**Computed isotopically pure lattice thermal conductivity at 300 K and density across crystals of space group Amm2 that contain arsenic**

The table below lists isotopically pure lattice thermal conductivity at 300 K and density for 7 crystals of space group Amm2 that contain arsenic. All values were calculated with PET-MAD-S 1.6 in UPET.

| crystal | lattice thermal conductivity at 300 K, single isotopes (W/(m K)) | density (g/cm³) |
|---|---|---|
| Al4SbAs3 | 43.19 | 3.8 |
| Ga3AlAs4 | 32.10 | 4.9 |
| Al2Ga2SbAs3 | 28.31 | 4.6 |
| Ga4SbAs3 | 25.10 | 5.3 |
| Ga4Sb3As | 22.51 | 5.5 |
| In4SbAs3 | 11.76 | 5.6 |
| In4Sb3As | 11.20 | 5.6 |

Crystals with a higher isotopically pure lattice thermal conductivity at 300 K tend to have a lower density. For Ga3AlAs4 and Al2Ga2SbAs3 the pattern is reversed: Ga3AlAs4 leads in isotopically pure lattice thermal conductivity at 300 K (32.10 W/(m K) against 28.31 W/(m K)), yet its density is higher (4.9 g/cm³ against 4.6 g/cm³).